Electron affinity, band gap and surface energy of films with (010) faces that contain oxygen

This memo reports electron affinity, band gap and surface energy for 10 films with (010) faces that contain oxygen. All values come from r2SCAN calculations in the unnamed plane-wave code.

| crystal | crystal structure | film | electron affinity (eV) | band gap (eV) | surface energy (J/m²) |
|---|---|---|---|---|---|
| In2O3(010) | Pbcn | 8.3 Å | 5.74 | 0.787 | 1.57 |
| TaGaO4(010) | P2/c | 16.7 Å | 4.06 | 3.832 | 1.51 |
| ScTaO4(010) | C2/c | 5.4 Å | 2.51 | 4.157 | 1.26 |
| SrCa4O5(010) | C2/m | 3.4 Å | 1.10 | 2.692 | 1.25 |
| Ag2O3(010) | Fdd2 | 12.9 Å | 6.43 | 0.373 | 1.25 |
| HfSiO4(010) | Cmmm | 6.5 Å | 4.92 | 2.659 | 1.15 |
| MgVO3(010) | Cmcm | 20.3 Å | 3.76 | 1.460 | 0.88 |
| NbAlO4(010) | Pbcn | 5.6 Å | 3.41 | 4.344 | 0.85 |
| NbVO5(010) | Cm | 9.2 Å | 4.93 | 2.082 | 0.71 |
| KClO3(010) | P2_1/m | 16.8 Å | 1.25 | 5.682 | 0.24 |

KClO3(010) tops the table in band gap with 5.682 eV. Ag2O3(010) sits at the bottom with 0.373 eV. Crystals with a larger electron affinity mostly have a smaller band gap. One exception is NbAlO4(010) compared with SrCa4O5(010). Its electron affinity is larger (3.41 eV against 1.10 eV), while its band gap is larger (4.344 eV against 2.692 eV).